Below are calculated mean nearest-neighbour distance and surface energy for 11 films with (001) faces. The values come from PBE+D3 calculations run in CP2K 2026.2.

```
crystal       crystal structure    film  mean nearest-neighbour distance (Å)  surface energy (J/m²)
SrCO3(001)                 Pnma  12.7 Å                                1.556                    0.8
LaB12(001)                Fm-3m   7.6 Å                                1.760                    3.7
GeO2(001)              I4_1/amd  11.4 Å                                1.906                    2.0
TeO2(001)              P4_32_12   7.4 Å                                1.967                    0.4
SnO2(001)                rutile   6.4 Å                                2.012                    1.8
Sr2CuO3(001)               Immm   6.4 Å                                2.175                    0.8
Ge5Pb(001)                 C2/m   9.8 Å                                2.559                    0.9
KF(001)               rock salt  13.5 Å                                2.681                    0.3
CuAuSn2(001)               Pnnm   8.6 Å                                2.699                    1.0
LaSi(001)                  Pnma   8.9 Å                                2.780                    1.4
LiAg2(001)                 P2/m  13.5 Å                                2.797                    1.2
```

The largest mean nearest-neighbour distance belongs to LiAg2(001) and the smallest mean nearest-neighbour distance to SrCO3(001). In this set, knowing the mean nearest-neighbour distance gives no useful indication of the surface energy.